## Maximum gap near the Fermi level and defect formation energy of selenium vacancies

The following table gives calculated values of maximum gap near the Fermi level and defect formation energy for 8 selenium vacancies. All calculations used PBE and were run in GPAW.

| crystal | crystal structure | defect | max. gap near the Fermi level (eV) | defect formation energy (eV) |
|---|---|---|---|---|
| HgCdSe2 | P3m1 | Se vacancy (next to 3 Cd and 1 Hg), cell of 35 atoms | 0.27 | 1.88 |
| Be4CdSe4S | Imm2 | Se vacancy (3-fold site), cell of 29 atoms | 2.29 | 3.26 |
| GaAuGeSe4 | I-4 | Se vacancy, cell of 34 atoms | 0.60 | 1.28 |
| NaCuSe | Cmme | Se vacancy, +0.8% biaxial strain in the (110) plane, cell of 23 atoms | 0.64 | 2.27 |
| Sb2Se3 | – | Se vacancy (site 2 of 3), sheet, cell of 29 atoms | 0.58 | 1.31 |
| MgZn3Se2S2 | P3m1 | Se vacancy (next to 3 Mg and 1 Zn), cell of 31 atoms | 1.02 | 3.45 |
| ZnSe | zinc blende | Se vacancy, cell of 31 atoms | 1.54 | 3.46 |
| Cd6Se5S | Cm | Se vacancy (site 2 of 5), cell of 23 atoms | 0.83 | 2.73 |

- A larger maximum gap near the Fermi level mostly goes with a higher defect formation energy in this table.
- The trend does not hold for every pair. The Se vacancy in GaAuGeSe4 has the larger maximum gap near the Fermi level (0.60 eV against 0.27 eV), yet its defect formation energy is lower than that of the Se vacancy in HgCdSe2 (1.28 eV against 1.88 eV).
- Of the crystals in the table, 3 contain sulfur. Their mean maximum gap near the Fermi level is 1.38 eV, against 0.73 eV for the others.
- Of all entries, the Se vacancy in Be4CdSe4S has the largest maximum gap near the Fermi level (2.29 eV) and the Se vacancy in HgCdSe2 the smallest (0.27 eV).

The defects are neutral, and their energies refer to atoms exchanged with the pure elements.